**Calculated net spin moment per atom, degree of spin polarisation near the Fermi level and density of states near the Fermi level for crystals of two elements**

For this part of the report, 19 crystals of two elements were calculated with WC in FLEUR, and their net spin moment per atom, degree of spin polarisation near the Fermi level and density of states near the Fermi level are given in the table. The crystal structures used here had been relaxed beforehand with PBE.

| crystal | net moment per atom (μB) | degree of spin polarisation (%) | DOS within 0.2 eV of the Fermi level (states/eV per atom) |
|---|---|---|---|
| MnZn (CsCl type) | 1.42 | 27 | 0.543 |
| CrAs (NiAs type) | 1.21 | 28 | 0.605 |
| Fe3Ni2 (P4/mmm) | 1.78 | 32 | 0.709 |
| CrPb (NiAs type) | 1.72 | 14 | 0.842 |
| MnCo (CsCl type) | 2.02 | 82 | 0.890 |
| FeNi3 (I4/mmm) | 1.15 | 68 | 1.020 |
| Co3Pd (P-6m2) | 1.38 | 69 | 1.031 |
| FeCo3 (Cu3Au type) | 1.84 | 64 | 1.065 |
| MnNi3 (Cu3Au type) | 1.16 | 7 | 1.084 |
| ZrMn2 (cubic Laves) | 0.47 | 39 | 1.117 |
| CoPt (P4/mmm) | 1.13 | 64 | 1.152 |
| CoAg (CsCl type) | 0.85 | 73 | 1.265 |
| MnRu (Cmmm) | 1.51 | 43 | 1.407 |
| Ni2Cu (I4/mmm) | 0.30 | 69 | 1.455 |
| Co2Cu (P4/mmm) | 1.19 | 80 | 1.463 |
| NiPt3 (Cu3Au type) | 0.00 | 43 | 1.668 |
| PrY (R-3m) | 1.32 | 78 | 6.325 |
| DyZn (CsCl type) | 2.35 | 88 | 8.077 |
| HoSe (rock salt) | 1.64 | 97 | 8.512 |

At the top end, the net spin moment per atom of DyZn was 2.35 μB. At the bottom end was NiPt3, with a net spin moment per atom of 0.00 μB. Across the table, the net spin moment per atom did not follow the density of states near the Fermi level in any clear way. The 5 crystals that contain nickel had a mean net spin moment per atom of 0.88 μB, while the mean for the remaining crystals was 1.43 μB.